The table below gives the mean nearest-neighbour distance and minimum direct gap of 10 crystals that contain sulfur. All values were obtained from LDA calculations carried out in VASP.

| crystal | structure | mean nearest-neighbour distance (Å) | minimum direct gap (eV) |
|---|---|---|---|
| NaAu3S2 | Fd-3m | 2.475 | 0.163 |
| ZrSnS4 | Imma | 2.535 | 0.236 |
| ZnHgS2 | P3m1 | 2.361 | 0.358 |
| Sn4SeS7 | R3m | 2.568 | 0.722 |
| ZnPb2SeS2 | Cm | 2.482 | 0.984 |
| Bi4TeSO4 | Cmmm | 2.501 | 1.181 |
| SbSI | Pnma | 2.700 | 1.553 |
| KNa5S6 | Amm2 | 2.484 | 1.649 |
| SiS2 | P4_2/nmc | 2.145 | 1.698 |
| MoS2 | R3m | 2.383 | 1.834 |

Of the crystals considered, SbSI has the largest mean nearest-neighbour distance, at 2.700 Å, whereas SiS2, at 2.145 Å, has the smallest. The mean nearest-neighbour distance gives no useful indication of the minimum direct gap for the crystals listed here. Although their mean nearest-neighbour distances are nearly equal, at 2.475 Å for NaAu3S2 and 2.484 Å for KNa5S6, the two crystals differ markedly in minimum direct gap: 0.163 eV against 1.649 eV.